### Table of net spin moments per atom for crystals that contain iron

For 12 crystals that contain iron, I calculated the net spin moments per atom with r2SCAN in VASP, and the results are in the table below. The crystal structures were relaxed with PBE before these calculations. Unlike the other columns, the mean atomic mass is simply worked out from the formula.

| crystal | structure | mean atomic mass (u) | net moment per atom (μB) |
|---|---|---|---|
| FeBi | Cmcm | 132.41 | 0.000 |
| FePt | R-3m | 125.46 | 1.656 |
| Fe2Ni3Pd2Pt | Pmm2 | 86.96 | 1.230 |
| Fe4PdRu | Cmme | 71.81 | 2.118 |
| FeGe | P6/mmm | 64.24 | 1.088 |
| FeNi3 | Pmmn | 57.98 | 1.269 |
| FeCo | Cmmm | 57.39 | 2.341 |
| FeNi | CsCl type | 57.27 | 1.915 |
| Fe4Ni | R-3m | 56.41 | 2.399 |
| HfFe6Si6 | P6/mmm | 52.47 | 0.932 |
| La2TiFeO6 | P4/mmm | 47.75 | 0.390 |
| NaFeF3 | Cmcm | 27.17 | 0.800 |

Fe4Ni has the largest net spin moment per atom in the table, at 2.399 μB, and FeBi the smallest, at 0.000 μB. As far as this table goes, knowing the net spin moment per atom tells you little about the mean atomic mass.